**A look at gap between filled and empty levels and defect formation energy in point defects in crystals that contain silicon**

Each of the 12 point defects in crystals that contain silicon in this table comes with its gap between filled and empty levels and defect formation energy, as calculated with PBEsol in GPAW 26.7.0.

```
crystal     crystal structure                                              defect  gap between filled and empty levels (eV)  defect formation energy (eV)
SiGe5Sn2                 P3m1                    H interstitial, cell of 33 atoms                                      0.00                          1.01
Si5Sn                   I-4m2                    F interstitial, cell of 31 atoms                                      0.00                         -1.63
CaMgSi                   Pnma                 Mg-on-Si antisite, cell of 24 atoms                                      0.00                          2.22
Si5Ge7Sn2                Imm2   Sn-on-Si antisite (site 1 of 3), cell of 28 atoms                                      0.02                          0.17
Si3Ge4Sn                 Pmm2                 Si-on-Sn antisite, cell of 32 atoms                                      0.35                         -0.09
SiGe5N8                   I-4   Si-on-Ge antisite (site 2 of 2), cell of 28 atoms                                      2.12                         -2.44
SiGe7                    P3m1   Si-on-Ge antisite (site 3 of 7), cell of 72 atoms                                      0.04                          0.03
Si3Ge                   P-4m2  Ge-on-Si antisite (next to 4 Si), cell of 32 atoms                                      0.28                          0.07
Si14GePb                P-42m                   Li interstitial, cell of 33 atoms                                      0.00                         -0.08
Si4SnC5                    Cm          Si vacancy (site 4 of 4), cell of 29 atoms                                      0.00                          8.20
KAlSiO4                  P6_3                        Al vacancy, cell of 41 atoms                                      0.00                         13.18
Si2GeSn3N8                 Pm   Si-on-Sn antisite (site 2 of 3), cell of 28 atoms                                      1.42                         -2.59
```

The gap between filled and empty levels generally moves against the defect formation energy. Crystals with a higher defect formation energy mostly show a smaller gap between filled and empty levels, even if not all of them do. Compare the Ge-on-Si antisite in Si3Ge with the F interstitial in Si5Sn. The Ge-on-Si antisite in Si3Ge has a higher defect formation energy, 0.07 eV against -1.63 eV, and still its gap between filled and empty levels, at 0.28 eV, is larger than that of the F interstitial in Si5Sn, at 0.00 eV.

On average, the defect formation energy is -0.49 eV for the 8 crystals that contain germanium and 5.49 eV for the others. Of all the crystals here, the Al vacancy in KAlSiO4 has the highest defect formation energy (13.18 eV) and the Si-on-Sn antisite in Si2GeSn3N8 the lowest (-2.59 eV). The defects here are neutral, and their energies refer to atoms exchanged with the pure elements.